Using LAMMPS 22 Jul 2025 at the EAM level, we obtained the volume per atom, Poisson's ratio and Young's modulus of 16 crystals of three elements, as listed below. From the formula alone, the mean atomic mass is fixed, so it is not a computed result.

| crystal | structure | volume per atom (Å³) | Poisson's ratio | mean atomic mass (u) | Young's modulus (GPa) |
|---|---|---|---|---|---|
| Ti2Al3Cu | Cm | 16.28 | 0.3113 | 40.04 | 86 |
| Ti2Al5Pt | P2 | 16.32 | 0.3539 | 53.22 | 90 |
| CoNi2Cu | C2/m | 11.17 | 0.3037 | 59.97 | 197 |
| FeCo4Pd | Cm | 11.87 | 0.3590 | 66.33 | 143 |
| Al3Cu2Pt | Fmm2 | 14.72 | 0.3998 | 67.19 | 51 |
| TiCu4Ag | F-43m | 13.86 | 0.3184 | 68.32 | 124 |
| FeNi4Pd2 | C2/m | 12.27 | 0.3630 | 71.92 | 125 |
| NiCu2Ag | R3m | 13.35 | 0.3883 | 73.41 | 78 |
| Ti6AgAu | Fm-3m | 18.02 | 0.3698 | 74.01 | 80 |
| FeCo2Pd2 | C2/m | 12.84 | 0.3724 | 77.31 | 137 |
| Co3Ni3Pd4 | Cm | 12.77 | 0.3717 | 77.86 | 123 |
| NiCu6Pt | P4/mmm | 11.63 | 0.3219 | 79.38 | 157 |
| FeCoPd2 | Heusler | 13.10 | 0.4197 | 81.90 | 81 |
| Fe3Ni5Pt4 | Pmmm | 11.98 | 0.3719 | 103.44 | 148 |
| Ni2PdPt | P4mm | 12.79 | 0.3622 | 104.72 | 157 |
| CoNiPt2 | Cm | 12.74 | 0.3802 | 126.95 | 160 |

Among the crystals listed, the highest Young's modulus is found for CoNi2Cu, at 197 GPa, while Al3Cu2Pt has the lowest, at 51 GPa. Crystals with a higher Young's modulus tend to have a smaller volume per atom. One departure from this trend involves Ti2Al5Pt and NiCu2Ag: although the Young's modulus of Ti2Al5Pt is higher (90 GPa versus 78 GPa), its volume per atom, 16.32 Å³, is larger than that of NiCu2Ag, 13.35 Å³. The Young's modulus hardly distinguishes Ti6AgAu (80 GPa) from FeCoPd2 (81 GPa), but the volume per atom does, at 18.02 Å³ and 13.10 Å³.